Crystals that contain lead: calculated effective hole mass and minimum direct gap

For this exercise we take 10 crystals that contain lead and tabulate their effective hole mass and minimum direct gap, values that were calculated with MS2 using VASP 6.6.1. Before these calculations, the structures were relaxed with PBE, a different method. Unlike the other columns, the mean atomic mass needs no calculation of this kind, since it follows from the formula. We should add that calculations like these do not establish that all of the crystals can be made. Some of them exist only on paper.

```
crystal	structure	hole mass (mₑ)	mean atomic mass (u)	minimum direct gap (eV)
MgPbSeS	Pmm2	0.30	85.6	0.506
Pb5Te2SeS2	I4mm	0.33	143.4	0.699
Pb2SeS	P3m1	0.36	131.4	1.414
Pb7SeS6	R3m	0.76	123.0	1.417
Ti2GePbO6	I4mm	0.85	47.2	2.771
LuTaPb2O6	R3	1.04	86.6	1.780
PbZrO3	I4/m	1.14	69.3	2.446
PbTiO3	I4/m	1.18	60.6	2.592
HfPbO3	I4/m	1.19	86.7	2.466
SnPbO3	I4/m	3.16	74.8	1.852
```

The minimum direct gap is largest for Ti2GePbO6, at 2.771 eV, and smallest for MgPbSeS, at 0.506 eV. Broadly speaking, the crystals with a larger effective hole mass are also those with a larger minimum direct gap, though the link is a tendency rather than a rule. A case that runs against it is SnPbO3, whose effective hole mass of 3.16 mₑ exceeds the 0.85 mₑ of Ti2GePbO6, while its minimum direct gap of 1.852 eV is smaller than the value for Ti2GePbO6, 2.771 eV.